## Calculated mean nearest-neighbour distance and density for crystals of two elements

Here are calculated mean nearest-neighbour distance and density for 13 crystals of two elements. The calculations were done with PBEsol in GPAW. I took the mean atomic mass straight from the formula, not from the calculations.

| crystal | structure | mean atomic mass (u) | mean nearest-neighbour distance (Å) | density (g/cm³) |
|---|---|---|---|---|
| TlBi | CsCl type | 206.68 | 3.36 | 11.730 |
| RhTe | wurtzite | 115.25 | 2.51 | 8.467 |
| Nb3Te4 | P6_3/m | 112.73 | 2.78 | 7.466 |
| LiPb | Amm2 | 107.07 | 3.04 | 7.767 |
| MgTe | rock salt | 75.95 | 2.95 | 4.907 |
| ReO2 | rutile | 72.74 | 1.94 | 11.394 |
| VAs | NiAs type | 62.93 | 2.48 | 7.094 |
| Ni3Cu5 | Cm | 61.73 | 2.47 | 9.331 |
| Sn3N4 | P31c | 58.88 | 2.03 | 5.821 |
| LiZn | P4/mmm | 36.16 | 2.64 | 4.263 |
| Al5Co | R-3c | 32.31 | 2.68 | 3.737 |
| SiC | Cc | 20.05 | 1.75 | 3.076 |
| SiO2 | P6_3/mmc | 20.03 | 1.62 | 1.912 |

Sorting by mean atomic mass puts the crystals roughly, but not exactly, in order of rising density. Nb3Te4 does not fit the trend. Compared with ReO2, its mean atomic mass is higher (112.73 u against 72.74 u), while its density is lower (7.466 g/cm³ against 11.394 g/cm³). Although the atoms of Nb3Te4 are heavier than those of ReO2, Nb3Te4 has the lower density, because its volume per atom is larger (25.073 Å³ against 10.601 Å³). Since density is mean atomic mass divided by volume per atom, this fully accounts for it. Of all entries, TlBi has the highest density, at 11.730 g/cm³, and SiO2 has the lowest, at 1.912 g/cm³.